The table below gives the Fermi velocity, minimum optical phonon frequency, density and lattice parameter a of 10 crystals with the half-Heusler structure that contain silicon, which I calculated with r2SCAN in VASP.

```
crystal  mean Fermi velocity (×10⁵ m/s)  min. optical phonon at Γ (cm⁻¹)  density (g/cm³)  a (Å)
PdPtSi                             6.73                           178.75           11.861  5.694
PtIrSi                            11.15                           189.43           15.351  5.643
PdMoSi                             1.94                           197.49            7.440  5.904
PtMoSi                             2.47                           216.25           10.355  5.893
RuMoSi                             3.38                           224.81            7.728  5.784
TaNiSi                             4.02                           237.11            9.959  5.631
IrMoSi                             3.92                           246.01           10.599  5.830
CoWSi                              2.33                           248.66           10.695  5.520
NiMoSi                             1.76                           254.36            6.998  5.577
VNiSi                              1.50                           273.55            5.659  5.447
```

On the whole, the Fermi velocity rises with the density, though not for every pair. CoWSi goes against this. Its density is higher than that of TaNiSi (10.695 g/cm³ against 9.959 g/cm³), yet its Fermi velocity is lower (2.33 ×10⁵ m/s against 4.02 ×10⁵ m/s). Replacing one element by the next in its group raises the density at every step (NiMoSi 6.998 g/cm³, PdMoSi 7.440 g/cm³, PtMoSi 10.355 g/cm³).